**Gap between filled and empty levels, outward shift of the neighbours and maximum shift of a host atom computed for point defects in crystals that contain oxygen**

Below are the gap between filled and empty levels, outward shift of the neighbours and maximum shift of a host atom of 10 point defects in crystals that contain oxygen. The calculations used PBEsol as implemented in Quantum ESPRESSO.

| crystal | crystal structure | defect | gap between filled and empty levels (eV) | mean outward shift of neighbours (Å) | max. shift of a host atom (Å) |
|---|---|---|---|---|---|
| SiO2 | P2_1 | O vacancy (site 4 of 4), cell of 35 atoms | 5.4 | −0.3 | 0.709 |
| SiGeO4 | Cmmm | O vacancy (next to 1 Ge and 2 Si), +2% biaxial strain in the (001) plane, cell of 23 atoms | 3.0 | −0.2 | 0.729 |
| NiO | R-3m | O vacancy, cell of 27 atoms | 0.3 | −0.1 | 0.136 |
| TiO2 | Fd-3m | O vacancy, cell of 23 atoms | 0.6 | −0.1 | 0.149 |
| TiGeO4 | F-43m | Ti vacancy, cell of 23 atoms | 0.0 | −0.1 | 0.096 |
| Sr3PbO | Pm-3m | O vacancy, cell of 39 atoms | 0.0 | 0.1 | 0.082 |
| Pb3O4 | P4_2/mbc | O vacancy (site 2 of 2), cell of 27 atoms | 1.3 | 0.1 | 0.738 |
| ScGaO3 | R3c | Sc vacancy, cell of 39 atoms | 0.0 | 0.2 | 0.291 |
| Mn2ZnO4 | I4_1/amd | Zn vacancy, cell of 27 atoms | 0.0 | 0.3 | 0.486 |
| YScTa2O8 | P2 | Ta vacancy (site 2 of 2), cell of 23 atoms | 0.3 | 0.3 | 0.695 |

- Compared pair by pair, the crystal whose maximum shift of a host atom is larger usually has the larger gap between filled and empty levels too.
- The Zn vacancy in Mn2ZnO4 and the O vacancy in NiO run counter to this tendency. The maximum shift of a host atom of the Zn vacancy in Mn2ZnO4 (0.486 Å) exceeds that of the O vacancy in NiO (0.136 Å), whereas the gap between filled and empty levels of the Zn vacancy in Mn2ZnO4 (0.0 eV) is smaller than that of the O vacancy in NiO (0.3 eV).
- Likewise, the gap between filled and empty levels of the O vacancy in Pb3O4 is smaller than that of the O vacancy in SiO2 (1.3 eV against 5.4 eV), even though the O vacancy in Pb3O4 has the larger maximum shift of a host atom, 0.738 Å against 0.709 Å.